Computed Grüneisen parameter and longitudinal speed of sound for crystals that contain rhodium

Using PBEsol as implemented in Quantum ESPRESSO, we obtain the Grüneisen parameter and longitudinal speed of sound of 19 crystals that contain rhodium, shown in the table.

```
crystal              Grüneisen parameter at 300 K  longitudinal speed of sound (km/s)
Au3Rh (Cu3Au type)                           2.75                                3.68
TiRh3 (Cu3Au type)                           2.21                                6.45
HfRh3 (Cu3Au type)                           2.17                                5.51
ZrRh3 (Cu3Au type)                           2.17                                6.03
Rh2P (antifluorite)                          2.02                                6.35
LiIn2Rh (Heusler)                            2.01                                4.36
Al2NiRh (P4/mmm)                             2.00                                6.52
ZnAlRh2 (P4/mmm)                             1.97                                6.07
AlRh (CsCl type)                             1.95                                6.55
ScAlRh2 (P4/mmm)                             1.84                                6.08
Mg4AuRh3 (Im-3m)                             1.82                                4.89
Be2AlRh3 (P-3m1)                             1.81                                6.62
Al3RhRu2 (P-3m1)                             1.81                                6.85
BeRh (CsCl type)                             1.80                                6.56
MgRh (CsCl type)                             1.75                                5.44
LiRhO2 (R-3m)                                1.69                                5.61
LiAl2Rh (Heusler)                            1.66                                6.49
YRh (CsCl type)                              1.65                                4.57
Li2GaRh (F-43m)                              1.41                                4.91
```

Knowing the longitudinal speed of sound of a crystal here says little about its Grüneisen parameter. TiRh3 and LiAl2Rh have nearly the same longitudinal speed of sound (6.45 km/s and 6.49 km/s), but their Grüneisen parameter differs clearly (2.21 against 1.66).